## Distance to the site's neighbours and change in volume per atom of point defects in crystals that contain copper

For 11 point defects in crystals that contain copper I computed distance to the site's neighbours and change in volume per atom at the PET-OMAD-S level in UPET 0.3.1. The table gives the values.

```
crystal      crystal structure                                            defect  mean distance to neighbours (Å)  change in volume (%)
Cu3Sn                 P6_3/mmc                        Zn-doped, cell of 24 atoms                             2.62                -2.603
KCu4Se3                 P4/mmm                        Ba-doped, cell of 32 atoms                             3.35                -0.590
CuAu5Sn6                 P-3m1                                          6.67% Zn                             2.78                -0.235
Cu2S                      Cmcm                         P-doped, cell of 24 atoms                             2.22                -0.170
InCuO2                P6_3/mmc  25% Sn, −3.6% biaxial strain in the (0001) plane                             2.19                 0.797
CuS                   P6_3/mmc                                          4.17% Ag                             2.32                 1.119
InCuSe2                  I-42d                                             10% W                             2.41                 1.978
Cu3SbS4                  I-42m                                          16.7% Zn                             2.34                 2.406
Sr2Cu6P5                I4/mmm                                            20% As                             2.48                 2.751
Cu2ZnSnS4                  I-4                                           12.5% I                             2.80                 5.773
Ca3Cu2Cl2O4             I4/mmm                                             25% P                             2.23                16.429
```

The change in volume per atom and the distance to the site's neighbours do not appear to be related in any clear way here. The largest change in volume per atom in the table belongs to Ca3Cu2Cl2O4 with 25% P (16.429 %), the smallest to Zn-doped Cu3Sn (-2.603 %).